The values in the following table, the mean nearest-neighbour distance, transverse speed of sound and shear modulus of 11 crystals of four elements, were obtained from MACE-MPA-0+D3(BJ) calculations in MACE 0.3.16.

```
crystal    structure  mean nearest-neighbour distance (Å)  transverse speed of sound (km/s)  shear modulus (GPa)
NaTeHO4       P2_1/c                               1.6340                               1.8                 11.4
HfSi2GeO8         C2                               1.6690                               2.3                 19.4
SrCaOsH6       F-43m                               1.9256                               2.8                 40.8
SrMnSeO6        P312                               1.9141                               3.3                 48.8
ZnCdGeO4        Pmma                               1.9641                               3.0                 54.8
Na2ZnSnO4        P-1                               2.1697                               3.4                 59.9
MgScGaO4         R3m                               1.9786                               3.9                 64.6
BaSrZr2O6       Cmcm                               2.2370                               3.7                 79.0
ZrHfN2O           Cm                               2.1172                               3.0                 79.5
Mg4GeSnO8       P2/m                               1.9848                               4.4                 90.1
SiGeSn2O8       Cmm2                               1.8782                               4.4                119.2
```

Crystals with a higher shear modulus tend to have a higher transverse speed of sound as well. Not every pair fits, however. Compared with Na2ZnSnO4, ZrHfN2O has the higher shear modulus, 79.5 GPa against 59.9 GPa, and still its transverse speed of sound of 3.0 km/s is lower than the 3.4 km/s of Na2ZnSnO4. Averaged over the 3 crystals that contain tin, the transverse speed of sound comes to 4.1 km/s. For the remaining crystals the mean is 3.0 km/s.